### Crystals that contain aluminium: density and mean nearest-neighbour distance

The table gives density and mean nearest-neighbour distance for 13 crystals that contain aluminium, calculated with PBEsol in VASP 6.6.1.

```
crystal       structure  density (g/cm³)  mean nearest-neighbour distance (Å)
MgAl               Pmma             2.25                                2.933
ScAl2GaP4            Pm             2.82                                2.382
Na2LiAlF6         Fm-3m             3.01                                1.992
ZnAl5O8           F-43m             4.04                                1.910
AlBSbP              R3m             4.08                                2.148
Al4GaSb2As3         R3m             4.23                                2.510
Y2Sc3AlN6            Cm             4.94                                2.177
Mn2AlAgO4         I-42m             5.05                                1.910
Al3In2N5            R3m             5.10                                1.932
Al3InN4          I4/mmm             5.48                                2.046
Al2AgSn2Sb        P-6m2             6.55                                2.889
AlGa2InBi3As         Cm             6.64                                2.630
Al4Co2PtRu         Cmmm             8.69                                2.509
```

Density and mean nearest-neighbour distance show no clear relation in this table.